### Table of band gap and lattice parameter a for crystals of space group R3c that contain oxygen

We calculate the band gap and lattice parameter a of 9 crystals of space group R3c that contain oxygen with vdW-DF-C09 in SIESTA, and the table below gives the results.

```
crystal  band gap (eV)  a (Å)
LuAlO3             5.1   5.24
ScAlO3             4.7   5.09
LiTaO3             3.7   5.16
ScGaO3             3.7   5.20
LiNbO3             3.3   5.15
ScBiO3             2.8   5.73
NaNbO3             2.5   5.50
TaAgO3             1.8   5.51
RuBiO3             0.0   5.77
```

- In most cases, a larger lattice parameter a goes with a smaller band gap.
- The tendency does not hold for LuAlO3 and LiNbO3. Although LuAlO3 has the larger lattice parameter a of the two, 5.24 Å against 5.15 Å, its band gap of 5.1 eV is larger than the 3.3 eV of LiNbO3.
- The lattice parameter a is largest for RuBiO3, at 5.77 Å, and smallest for ScAlO3, at 5.09 Å.